# Band gap and ionisation energy across a set of films with (010) faces

For 7 films with (010) faces I calculated the band gap and ionisation energy with BLYP, using SIESTA 5.4.2. The results are in the table. The geometries came from an earlier relaxation with PBE.

```
crystal          crystal structure    film  band gap (eV)  ionisation energy (eV)
TiGeO4(010)                   Cmmm   6.5 Å            1.8                     7.5
MgV2O6(010)                   C2/m   5.2 Å            2.5                     7.3
YTaO4(010)                    C2/c  11.1 Å            3.7                     6.7
Li2ZrO3(010)                  C2/c   9.1 Å            3.0                     5.1
AlGaIn2N4(010)                  Cm   5.0 Å            0.7                     4.9
Sc2GeTe3Se(010)               Imm2   8.8 Å            0.5                     4.2
YSc4N5(010)                   Immm   9.2 Å            0.2                     2.9
```

Crystals with a larger band gap mostly had a higher ionisation energy as well. One exception was YTaO4(010): its band gap was larger than that of TiGeO4(010) (3.7 eV against 1.8 eV), yet its ionisation energy was lower (6.7 eV against 7.5 eV).